# Films that contain germanium: work function and density of states near the Fermi level

Below are 8 films that contain germanium. The columns give their work function and density of states near the Fermi level. These values come from rSCAN calculations in GPAW 26.7.0. All structures had been relaxed with PBE before this step.

```
crystal           crystal structure                     film  work function (eV)  DOS within 0.2 eV of the Fermi level (states/eV per atom)
Pt2W5Si5Ge3(110)                  –  12 Å, Pt at the surface               5.050                                                       0.50
Pt2SiGe(010)                 P2_1/m                    7.4 Å               4.867                                                       0.39
Rh3Ge2Sb(001)                     –  10 Å, Sb at the surface               4.814                                                       0.48
PtGe2(010)                     Pnnm                   15.7 Å               4.708                                                       0.42
TiVGe4(110)                    F222                    4.3 Å               4.618                                                       0.41
TaGe2(0001)                  P6_222                   11.4 Å               4.484                                                       0.56
WSiGe(110)                        –  12 Å, Ge at the surface               4.425                                                       0.57
LiAg2Ge(110)                Heusler                   11.4 Å               4.360                                                       0.21
```

- The work function does not follow the density of states near the Fermi level in any clear way here.
- Among the crystals here, 3 contain platinum. For these, the work function averages 4.875 eV. For all others it averages 4.540 eV.
- Pt2W5Si5Ge3(110) has the largest work function in the table, at 5.050 eV. LiAg2Ge(110) has the smallest, at 4.360 eV.